### Degree of spin polarisation near the Fermi level, density of states near the Fermi level and maximum atomic spin moment of crystals that contain palladium, calculated values

This brief covers 9 crystals that contain palladium. Their degree of spin polarisation near the Fermi level, density of states near the Fermi level and maximum atomic spin moment, as listed in the table, were calculated with PBEsol in VASP.

```json
[
  {"crystal": "Co2Ni3PdRu2", "structure": "Pmm2", "degree of spin polarisation (%)": 9.5, "DOS within 0.2 eV of the Fermi level (states/eV per atom)": 1.599, "max. spin moment of an atom (μB)": 1.38},
  {"crystal": "Co4PdPt5", "structure": "P4/m", "degree of spin polarisation (%)": 57.9, "DOS within 0.2 eV of the Fermi level (states/eV per atom)": 1.426, "max. spin moment of an atom (μB)": 1.88},
  {"crystal": "CoNi4Pd2Pt", "structure": "P4mm", "degree of spin polarisation (%)": 61.6, "DOS within 0.2 eV of the Fermi level (states/eV per atom)": 1.422, "max. spin moment of an atom (μB)": 1.90},
  {"crystal": "Co4AgPdSn2", "structure": "R3m", "degree of spin polarisation (%)": 71.1, "DOS within 0.2 eV of the Fermi level (states/eV per atom)": 1.344, "max. spin moment of an atom (μB)": 1.59},
  {"crystal": "CoNi3PdPt3", "structure": "P-4m2", "degree of spin polarisation (%)": 50.4, "DOS within 0.2 eV of the Fermi level (states/eV per atom)": 1.230, "max. spin moment of an atom (μB)": 1.92},
  {"crystal": "Co2Pd", "structure": "C2/c", "degree of spin polarisation (%)": 72.6, "DOS within 0.2 eV of the Fermi level (states/eV per atom)": 0.983, "max. spin moment of an atom (μB)": 1.77},
  {"crystal": "MnFePdPt", "structure": "Pmm2", "degree of spin polarisation (%)": 42.0, "DOS within 0.2 eV of the Fermi level (states/eV per atom)": 0.869, "max. spin moment of an atom (μB)": 3.54},
  {"crystal": "Fe3Ni2Pd", "structure": "C2/m", "degree of spin polarisation (%)": 56.4, "DOS within 0.2 eV of the Fermi level (states/eV per atom)": 0.841, "max. spin moment of an atom (μB)": 2.71},
  {"crystal": "GdPd", "structure": "Cmcm", "degree of spin polarisation (%)": 11.8, "DOS within 0.2 eV of the Fermi level (states/eV per atom)": 0.761, "max. spin moment of an atom (μB)": 6.84}
]
```

Crystals with a higher density of states near the Fermi level tend to have a smaller maximum atomic spin moment. The tendency does not hold for Co4PdPt5 compared with Co4AgPdSn2. Although the density of states near the Fermi level of Co4PdPt5 is higher, 1.426 states/eV per atom as opposed to 1.344 states/eV per atom, its maximum atomic spin moment of 1.88 μB is larger than the 1.59 μB of Co4AgPdSn2.